Calculated density of states near the Fermi level, net spin moment per atom and degree of spin polarisation near the Fermi level for 16 crystals that contain manganese are given in the table. The calculations used PW91 as implemented in GPAW 26.7.0. These values refer to structures relaxed beforehand with PBEsol. The mean atomic mass requires no calculation beyond the formula itself.

```
crystal,structure,DOS within 0.2 eV of the Fermi level (states/eV per atom),mean atomic mass (u),net moment per atom (μB),degree of spin polarisation (%)
NbMn2FeO6,R3,0.409,35.46,1.1,78
MnCrO4,Cmmm,0.317,28.49,0.2,71
MnCoNi6,P4/mmm,1.162,58.25,1.1,60
MnZnCd2O4,P3m1,0.087,51.14,0.6,58
Mn2Co3Au3,P-4m2,0.769,109.70,1.5,44
MnFe3,P4/mmm,0.996,55.62,1.8,40
YMnSi,P4/nmm,0.785,57.31,0.6,40
MnWO4,Cmmm,0.338,50.46,0.7,38
Sr2MnS4,I4/mmm,0.404,51.20,0.5,35
MnNi6Pt,P4/mmm,1.532,75.27,0.8,29
Mn2Pt2SnSb,R3m,0.408,123.42,1.2,24
Mn2Cu3,C2/m,0.742,60.10,1.3,23
VMnO4,Cmmm,0.474,28.31,0.6,20
MnFePt,P3m1,1.014,101.95,2.1,18
Mn2AlB2,Cmmm,0.589,31.70,0.1,10
BaMnSbF,P4/nmm,0.636,83.26,0.9,1
```

The net spin moment per atom ranges from 0.1 μB for Mn2AlB2 to 2.1 μB for MnFePt. The mean atomic mass and the net spin moment per atom broadly rise together. Crystals with a higher mean atomic mass mostly also have a larger net spin moment per atom. Compare YMnSi with NbMn2FeO6. The mean atomic mass is 57.31 u for YMnSi and 35.46 u for NbMn2FeO6, so it is higher for YMnSi, yet the net spin moment per atom of YMnSi, 0.6 μB, is smaller than the 1.1 μB of NbMn2FeO6. Averaged over the 3 crystals that contain iron, the net spin moment per atom is 1.7 μB. For the rest of the table the mean is 0.8 μB.